Films with (10-10) faces: density of states near the Fermi level and mean nearest-neighbour distance

Below are calculated density of states near the Fermi level and mean nearest-neighbour distance for 7 films with (10-10) faces. Method: PBE, program: GPAW.

```
crystal          crystal structure                     film  DOS within 0.2 eV of the Fermi level (states/eV per atom)  mean nearest-neighbour distance (Å)
Sc2Pb(10-10)                     –   9 Å, Sc at the surface                                                      1.639                               3.0063
IrTe2(10-10)             CdI2 type                    3.4 Å                                                      1.268                               2.5854
Fe3Si2Pb(10-10)                  –   7 Å, Pb at the surface                                                      0.994                               2.3950
K(10-10)                  P6_3/mmc                   12.2 Å                                                      0.801                               4.6165
PtTe2(10-10)                     –  10 Å, Te at the surface                                                      0.483                               2.6714
AlCu(10-10)                   R-3m                    4.8 Å                                                      0.474                               2.4938
GaSe(10-10)              NiAs type                   16.3 Å                                                      0.296                               2.7235
```

Within this table, knowing the density of states near the Fermi level doesn't help much in guessing the mean nearest-neighbour distance. Of all the crystals here, GaSe(10-10) has the lowest density of states near the Fermi level, 0.296 states/eV per atom, and Sc2Pb(10-10) the highest, 1.639 states/eV per atom.